For 12 crystals of space group P2/m I ran PBE calculations in VASP to get the density and volume per atom. The values are in the table. The mean atomic mass is fixed by the formula, so it is not part of the calculated results.

| crystal | density (g/cm³) | mean atomic mass (u) | volume per atom (Å³) |
|---|---|---|---|
| Be16H | 1.85 | 9 | 7.7 |
| SnH2 | 5.08 | 40 | 13.2 |
| Sn7O16 | 5.88 | 47 | 13.3 |
| Al | 2.67 | 27 | 16.8 |
| PrBe3Si | 3.88 | 39 | 16.8 |
| Ta2Al5 | 6.93 | 71 | 17.0 |
| La2O | 7.03 | 98 | 23.1 |
| SrMgTa3Sb | 8.84 | 129 | 24.3 |
| PbAs2 | 7.02 | 119 | 28.2 |
| Hf3SnSe8 | 5.94 | 107 | 29.9 |
| In3As | 5.49 | 105 | 31.7 |
| Te | 6.00 | 128 | 35.3 |

I get the smallest volume per atom for Be16H (7.7 Å³) and the largest volume per atom for Te (35.3 Å³). I see a tendency for the mean atomic mass to be higher where the volume per atom is larger. In3As and SrMgTa3Sb do not fit the trend: volume per atom 31.7 Å³ against 24.3 Å³, yet mean atomic mass 105 u against 129 u, so the mean atomic mass of In3As is lower.